# The mean nearest-neighbour distance, transverse speed of sound and elastic constant C11 of crystals that contain magnesium

The table below lists the mean nearest-neighbour distance, transverse speed of sound and elastic constant C11 of 10 crystals that contain magnesium, all calculated with r2SCAN in VASP.

| crystal | mean nearest-neighbour distance (Å) | transverse speed of sound (km/s) | C11 (GPa) |
|---|---|---|---|
| Mg3HgSeS3 (P3m1) | 2.4856 | 2.183 | 83 |
| Mg2TeS (R3m) | 2.5393 | 2.337 | 74 |
| MgSiP2 (I-42d) | 2.3228 | 4.101 | 131 |
| MgHg2Te2Se (P3m1) | 2.7163 | 1.435 | 63 |
| CaMg2As2 (P-3m1) | 2.7276 | 3.469 | 114 |
| MgCdSe2 (P-3m1) | 2.7881 | 2.039 | 106 |
| MgSe (R3m) | 2.5707 | 2.334 | 77 |
| Mg3Se2S (I-4m2) | 2.5153 | 2.546 | 86 |
| Mg3CdTe4 (P-43m) | 2.8024 | 1.805 | 49 |
| MgO (rock salt) | 2.0975 | 6.175 | 321 |

The transverse speed of sound is highest for MgO, at 6.175 km/s, and lowest for MgHg2Te2Se, at 1.435 km/s. In most cases a higher elastic constant C11 goes with a higher transverse speed of sound. MgCdSe2 goes against this. Its elastic constant C11 is higher than that of Mg2TeS (106 GPa against 74 GPa), yet its transverse speed of sound is lower (2.039 km/s against 2.337 km/s).